## Point defects in crystals that contain silicon: maximum shift of a host atom and defect formation energy

This table holds calculated maximum shift of a host atom and defect formation energy for 8 point defects in crystals that contain silicon. The method was MACE-MPA-0, and the program was MACE.

| crystal | crystal structure | defect | max. shift of a host atom (Å) | defect formation energy (eV) |
|---|---|---|---|---|
| Si3Ge4Sn | Cm | Si-on-Ge antisite (site 2 of 4), cell of 32 atoms | 0.1 | -0.04 |
| Ge2SiN4 | Cc | Ge-on-Si antisite, cell of 28 atoms | 0.1 | 2.25 |
| NbSi2 | P6_222 | Si-on-Nb antisite, cell of 27 atoms | 0.2 | 4.80 |
| Ni3Si | P4/mmm | Ni vacancy (site 2 of 2), +2% biaxial strain in the (001) plane, cell of 31 atoms | 0.1 | 0.74 |
| Li2CdSiO4 | C2/m | O vacancy (5-fold site), −2.4% biaxial strain in the (001) plane, cell of 23 atoms | 0.8 | 5.65 |
| WSiC2 | P6_3mc | C vacancy (3-fold site), cell of 31 atoms | 0.3 | 1.28 |
| Si2Ge3SnN8 | Pm | Sn-on-Si antisite (site 2 of 2), cell of 28 atoms | 0.5 | 4.07 |
| Si5SnN8 | Pm | Si vacancy (site 2 of 5), cell of 27 atoms | 1.5 | 7.33 |

Top of the range in defect formation energy: the Si vacancy in Si5SnN8, 7.33 eV. Bottom: the Si-on-Ge antisite in Si3Ge4Sn, -0.04 eV. In most cases, where the maximum shift of a host atom is larger, the defect formation energy is higher. Compare the C vacancy in WSiC2 and the Ge-on-Si antisite in Ge2SiN4. The C vacancy in WSiC2 has the larger maximum shift of a host atom, 0.3 Å against 0.1 Å. Its defect formation energy, 1.28 eV, is still lower than the 2.25 eV of the Ge-on-Si antisite in Ge2SiN4.

Neutral defects only. The reference for exchanged atoms is the pure elements.